# Point defects in crystals that contain tellurium compared by maximum gap near the Fermi level and change in volume per atom

This table gives calculated maximum gap near the Fermi level and change in volume per atom of 13 point defects in crystals that contain tellurium. The calculations were done with rVV10 in the unnamed code.

| crystal | crystal structure | defect | max. gap near the Fermi level (eV) | change in volume (%) |
|---|---|---|---|---|
| BiTeF | P6_3mc | I-doped, cell of 24 atoms | 0.841 | 0.492 |
| MoTe2 | P6_3/mmc | 2.78% Se | 0.683 | −0.513 |
| Ge2Sb2Te5 | P-3m1 | Hf-doped, cell of 36 atoms | 0.614 | −0.147 |
| YGe2SbTe5 | P3m1 | 14.3% Pb | 0.599 | 0.685 |
| Sc2Ge2Te5 | P-3m1 | Zn-doped, cell of 36 atoms | 0.568 | 0.134 |
| WMoTe4 | P-6m2 | Bi-doped, cell of 24 atoms | 0.546 | −0.002 |
| ScGe2SbTe5 | P3m1 | 7.14% Li | 0.528 | −0.142 |
| MoTeS | R3m | 8.33% As | 0.336 | −0.082 |
| GeSb2Te4 | R3m | 14.3% Mg | 0.309 | 0.306 |
| WMo2Te4Se2 | P-6m2 | P-doped, cell of 36 atoms | 0.251 | −1.132 |
| Sb2Te3 | R-3m | 7.14% Cu | 0.249 | −0.961 |
| GeBi2Te4 | R3m | Au-doped, cell of 28 atoms | 0.249 | −0.512 |
| GeAs2Te4 | R-3m | 25% Bi | 0.242 | 3.790 |

Change in volume per atom and maximum gap near the Fermi level do not appear to be linked in any clear way here. GeAs2Te4 with 25% Bi has the largest change in volume per atom in the table (3.790 %), and P-doped WMo2Te4Se2 has the smallest change in volume per atom (−1.132 %). The change in volume per atom hardly separates MoTe2 with 2.78% Se (−0.513 %) from Au-doped GeBi2Te4 (−0.512 %), while the maximum gap near the Fermi level does, with 0.683 eV against 0.249 eV.